We consider 10 nitrogen vacancies in crystals that contain nitrogen. Their maximum gap near the Fermi level and defect formation energy, given in the table, are results of PBEsol calculations carried out in Quantum ESPRESSO.

| crystal | crystal structure | defect | max. gap near the Fermi level (eV) | defect formation energy (eV) |
|---|---|---|---|---|
| Ge3N4 | P31c | N vacancy (site 1 of 4), cell of 27 atoms | 0.90 | 2.85 |
| GaIn5N6 | P3m1 | N vacancy (site 6 of 6), cell of 35 atoms | 0.22 | 1.84 |
| MgGeN2 | P3m1 | N vacancy (next to 1 Ge), cell of 35 atoms | 0.77 | 1.62 |
| Ga2InN3 | P6_3mc | N vacancy (next to 1 Ga and 3 In), cell of 35 atoms | 0.74 | 1.53 |
| Si2GeN4 | Pm | N vacancy (site 5 of 8), cell of 27 atoms | 1.17 | 4.65 |
| SiGeSnN4 | Cc | N vacancy (site 2 of 4), cell of 27 atoms | 0.67 | 1.98 |
| GaAlN2 | P3m1 | N vacancy (next to 1 Al and 3 Ga), cell of 35 atoms | 2.45 | 4.29 |
| InAlN2 | P3m1 | N vacancy (next to 3 Al and 1 In), cell of 35 atoms | 1.35 | 3.87 |
| SiGe5N8 | F-43m | N vacancy (next to 4 Ge), cell of 27 atoms | 0.87 | 2.40 |
| Sc5InN6 | P2/m | N vacancy (site 1 of 4), cell of 23 atoms | 0.33 | 2.38 |

The defect formation energy ranges from 1.53 eV for the N vacancy in Ga2InN3 to 4.65 eV for the N vacancy in Si2GeN4. In most cases, the crystals whose maximum gap near the Fermi level is larger are also those whose defect formation energy is higher.

The tendency does not hold in every case. Compare the N vacancy in MgGeN2 and the N vacancy in Sc5InN6: the former has the larger maximum gap near the Fermi level (0.77 eV against 0.33 eV), but its defect formation energy is lower (1.62 eV against 2.38 eV). The tendency also fails for the N vacancy in Ga2InN3 compared with the N vacancy in GaIn5N6. The maximum gap near the Fermi level of the N vacancy in Ga2InN3 is larger, 0.74 eV as opposed to 0.22 eV, yet the N vacancy in Ga2InN3 has the lower defect formation energy, 1.53 eV as against 1.84 eV.

The energies quoted are those of neutral defects, for atoms exchanged with the pure elements.